## Calculated volume per atom, longitudinal speed of sound, shear modulus and formation energy of crystals that contain oxygen

Calculations with SevenNet-l3i5, run in SevenNet 0.13.0, provide the volume per atom, longitudinal speed of sound, shear modulus and formation energy of the 10 crystals that contain oxygen below.

\begin{tabular}{lrrrrr}
\hline
crystal & structure & volume per atom (Å³) & longitudinal speed of sound (km/s) & shear modulus (GPa) & formation energy (eV/atom) \\
\hline
ZrO2 & Pca2\_1 & 11.81 & 7.348 & 89.6 & -3.325 \\
Ag2Sb8O21 & C2/m & 12.04 & 5.896 & 51.2 & -1.061 \\
CdSnO3 & C2/m & 14.30 & 4.529 & 24.9 & -1.349 \\
Sr4ZrHfO8 & P2/m & 15.29 & 5.639 & 55.4 & -3.118 \\
LaYHf2O7 & Imma & 13.81 & 6.108 & 88.3 & -3.577 \\
ZnSiO3 & C2/m & 9.82 & 7.246 & 60.7 & -2.056 \\
LuAl2GaO6 & R3 & 10.18 & 6.813 & 86.4 & -2.834 \\
Rb8NbGaO8 & C2/m & 23.32 & 2.591 & 6.7 & -1.438 \\
Hf2SiSnO8 & Immm & 11.46 & 6.627 & 98.0 & -2.746 \\
HfSi2SnO8 & P2\_1 & 20.54 & 3.416 & 17.4 & -2.548 \\
\hline
\end{tabular}

Of all entries, Hf2SiSnO8 has the highest shear modulus (98.0 GPa) and Rb8NbGaO8 the lowest shear modulus (6.7 GPa). Crystals with a higher longitudinal speed of sound tend to have a higher shear modulus as well, though not in every case. One exception involves ZnSiO3 and LaYHf2O7. The longitudinal speed of sound of ZnSiO3 (7.246 km/s) exceeds that of LaYHf2O7 (6.108 km/s), while its shear modulus (60.7 GPa) is lower than that of LaYHf2O7 (88.3 GPa).